Density of states near the Fermi level and surface energy for a set of films that contain carbon

This table covers 13 films that contain carbon. The density of states near the Fermi level and surface energy shown for each were calculated with PBE, with GPAW as the code.

```
crystal,crystal structure,film,DOS within 0.2 eV of the Fermi level (states/eV per atom),surface energy (J/m²)
ZrTaC2(110),P4/mmm,9.2 Å,0.2,1.42
Si3GeSnC3(11-20),P3m1,5.1 Å,0.2,1.02
Si6SnC(11-20),R3m,11.3 Å,0.3,0.82
TiC(110),rock salt,12.3 Å,0.4,3.61
Ti3Ta2NbC6(100),C2/m,14.0 Å,0.4,3.50
Hf3CN2(100),C2/m,14.6 Å,0.4,3.37
GePb2C(10-10),P6_3mc,10.7 Å,0.4,0.28
Hf5CN4(001),I4/m,4.6 Å,0.5,1.61
Nb2TeC(100),Imm2,6.4 Å,0.5,0.74
Ti2SiC(100),P2_1/m,14.0 Å,0.6,1.35
ZrHfC2(10-10),R-3m,5.7 Å,0.7,3.72
TiNbC(11-20),P3m1,4.6 Å,0.7,2.68
Ba2ScAsC(11-20),P-6m2,8.3 Å,0.8,0.17
```

The density of states near the Fermi level and the surface energy appear unrelated in this table, at least in any clear way. On average, the surface energy is 2.90 J/m² for the 3 crystals that contain hafnium and 1.56 J/m² for all others.